Here are 8 nitrogen-doped crystals, each with its density of states near the Fermi level and substitution energy as calculated with PBE in GPAW.

```
crystal  crystal structure                     defect  DOS within 0.4 eV of the Fermi level (states/eV per atom)  substitution energy (eV)
Ti4C3                 R-3m  N-doped, cell of 28 atoms                                                      0.602                      -1.2
Ge7C                 P-43m  N-doped, cell of 32 atoms                                                      0.164                      -0.1
Si3GeC2              I-4m2  N-doped, cell of 30 atoms                                                      0.219                       0.0
Ir3WO8                Cmmm  N-doped, cell of 24 atoms                                                      0.396                       1.5
IrO2              P4_2/mnm  N-doped, cell of 24 atoms                                                      0.464                       1.8
NiAsSe               P2_13  N-doped, cell of 24 atoms                                                      0.501                       2.8
YB2C2               P4/mbm  N-doped, cell of 30 atoms                                                      0.176                       3.5
TiIrO4                Pmmm  N-doped, cell of 24 atoms                                                      0.346                       3.7
```

The range of substitution energy runs from -1.2 eV for N-doped Ti4C3 up to 3.7 eV for N-doped TiIrO4. Sorting by density of states near the Fermi level leaves the substitution energy scattered without a visible pattern. The defects are neutral. Their energies are for atoms exchanged with the pure elements.